The distance to the site's neighbours and change in volume per atom of 13 point defects in crystals that contain strontium fill the table below. None of these numbers is measured. VASP 6.6.1 computes them all with PBEsol.

| crystal | crystal structure | defect | mean distance to neighbours (Å) | change in volume (%) |
|---|---|---|---|---|
| SrMg2Bi2 | P-3m1 | 8.33% Sn | 2.87 | -0.429 |
| SrAgAs | P6_3/mmc | Mg-doped, cell of 24 atoms | 2.58 | 0.677 |
| SrCuP | P6_3/mmc | 25% Ni | 2.32 | -0.986 |
| SrSnP | P4/nmm | 12.5% Sb | 2.46 | 0.100 |
| Sr2ZrHfO6 | I4/m | Ca-doped, cell of 30 atoms | 2.67 | -0.909 |
| SrCu2Sb2 | P4/nmm | 25% Bi | 2.70 | 2.235 |
| SrHfO3 | I4/mcm | La-doped, cell of 30 atoms | 2.68 | 0.016 |
| SrCaTi2O6 | I-42m | In-doped, cell of 40 atoms | 2.10 | 2.603 |
| BaSrZrTiO6 | F-43m | 8.33% N | 2.07 | 0.660 |
| Sr2TiMnO6 | Fm-3m | Ni-doped, cell of 40 atoms | 1.89 | -0.416 |
| SrF2 | fluorite | Ag-doped, cell of 24 atoms | 2.42 | -1.818 |
| SrAg4Sb2 | R-3m | 6.25% Cd | 3.14 | 0.361 |
| SrTiO3 | cubic perovskite | 25% V | 1.91 | -1.425 |

The largest change in volume per atom belongs to In-doped SrCaTi2O6 (2.603 %) and the smallest to Ag-doped SrF2 (-1.818 %). In these crystals, the distance to the site's neighbours does not follow the change in volume per atom in any clear way.